Density and band gap computed for a set of crystals of four elements

The table lists density and band gap for 10 crystals of four elements, calculated with r2SCAN+D3(BJ)-ATM in the unnamed code.

| crystal | structure | density (g/cm³) | band gap (eV) |
|---|---|---|---|
| Al4GaSbAs4 | R3m | 4.2 | 0.76 |
| AlB5AsN5 | Cm | 2.5 | 0.00 |
| HC4NCl | P-1 | 1.8 | 1.73 |
| HfMoCN | P3m1 | 11.2 | 0.00 |
| Ba2ZrHfO6 | P4/mmm | 7.3 | 3.94 |
| HfTaSeS3 | P3m1 | 6.8 | 0.00 |
| Sr2CaTi3O9 | P4/mmm | 4.8 | 2.29 |
| AlGa4InN6 | Cm | 5.9 | 2.15 |
| K2TaNbO6 | P4/mmm | 5.9 | 2.01 |
| InAgTeO | P3m1 | 6.8 | 0.00 |

The 4 crystals that contain oxygen have a mean band gap of 2.06 eV, compared with 0.77 eV for the others. Within this set, there is no evident tendency linking band gap with density.